The values of Poisson's ratio and Young's modulus below were calculated, not measured. They cover 15 crystals that contain tungsten and were obtained with PBE in the unnamed code. The mean atomic mass comes directly from the formula, not from the calculations. Some of these crystals exist only on paper. Calculations like these cannot show which of them can be made.

| crystal | structure | Poisson's ratio | Young's modulus (GPa) | mean atomic mass (u) |
|---|---|---|---|---|
| WO2 | rutile | 0.2758 | 389.0 | 71.95 |
| WTeO6 | P4mm | 0.2397 | 278.6 | 50.93 |
| Tl2WCl6 | Fm-3m | 0.3261 | 13.7 | 89.48 |
| WSiGe | Pmmn | 0.1804 | 370.6 | 94.85 |
| Nb2WCN2 | P3m1 | 0.2261 | 541.0 | 68.28 |
| WSi2 | I4/mmm | 0.1625 | 442.2 | 80.00 |
| Nb2CrWN2 | P4mm | 0.2610 | 420.8 | 74.94 |
| WPbO4 | I4_1/amd | 0.3728 | 46.2 | 75.84 |
| HfTi5W2C8 | C2/m | 0.2081 | 481.0 | 55.10 |
| CsLiWO4 | F-43m | 0.3300 | 32.7 | 55.38 |
| TiVW2 | P2/m | 0.3673 | 171.6 | 116.62 |
| K2WCl6 | Fm-3m | 0.2983 | 15.0 | 52.75 |
| W2MoO9 | Cmmm | 0.2361 | 271.8 | 50.64 |
| W2MoSn6 | C222 | 0.2736 | 174.3 | 130.65 |
| HfWSi2 | P-6m2 | 0.2929 | 195.2 | 104.62 |

The highest Poisson's ratio belongs to WPbO4. The lowest belongs to WSi2. On the whole, the Young's modulus drops as the Poisson's ratio rises. One exception involves WO2 and W2MoO9. Of the two, WO2 has the higher Poisson's ratio, 0.2758 to 0.2361. Its Young's modulus, at 389.0 GPa, is higher than the 271.8 GPa of W2MoO9. The mean Poisson's ratio is 0.2119 among the 3 crystals that contain silicon. It is 0.2846 among the others.